Listed below are 17 films with (10-10) faces with their minimum direct gap and ionisation energy. All values were calculated with r2SCAN in VASP 6.6.1. Structural relaxation had been carried out beforehand with PBE.

| crystal | crystal structure | film | minimum direct gap (eV) | ionisation energy (eV) |
|---|---|---|---|---|
| GaN(10-10) | wurtzite | 8.4 Å | 1.866 | 5.88 |
| ScAlN2(10-10) | R-3m | 5.3 Å | 1.039 | 4.62 |
| AlN(10-10) | wurtzite | 8.1 Å | 3.091 | 5.84 |
| LiCl(10-10) | wurtzite | 6.8 Å | 6.584 | 7.92 |
| K2PtF6(10-10) | P-3m1 | 10.2 Å | 2.975 | 6.32 |
| Na3Sb(10-10) | P6_3/mmc | 4.6 Å | 0.562 | 2.81 |
| AlGa2In3N6(10-10) | P31m | 15.2 Å | 0.992 | 5.44 |
| Zn4S3O(10-10) | – | 13 Å, O at the surface | 2.103 | 5.80 |
| PbS(10-10) | P6_3mc | 3.6 Å | 1.049 | 4.38 |
| AlP(10-10) | wurtzite | 16.8 Å | 2.301 | 5.94 |
| BP(10-10) | wurtzite | 13.9 Å | 1.680 | 5.11 |
| AlIn2P3(10-10) | P-3m1 | 6.6 Å | 0.316 | 4.48 |
| Al2GaB3P3N3(10-10) | P31m | 14.3 Å | 1.635 | 5.02 |
| MgTe(10-10) | wurtzite | 4.0 Å | 3.433 | 6.08 |
| CdSe(10-10) | wurtzite | 11.4 Å | 1.518 | 5.97 |
| C(10-10) | P6_3/mmc | 8.7 Å, H-capped | 2.653 | 3.12 |
| BN(10-10) | wurtzite | 19.9 Å | 5.216 | 6.62 |

The minimum direct gap and the ionisation energy broadly rise together: the crystals with a larger minimum direct gap mostly have a higher ionisation energy. An exception is seen with C(10-10) and AlGa2In3N6(10-10): C(10-10) has the larger minimum direct gap (2.653 eV against 0.992 eV), yet its ionisation energy (3.12 eV) is lower than that of AlGa2In3N6(10-10) (5.44 eV). The highest ionisation energy in the table is found for LiCl(10-10) (7.92 eV), and the lowest for Na3Sb(10-10) (2.81 eV).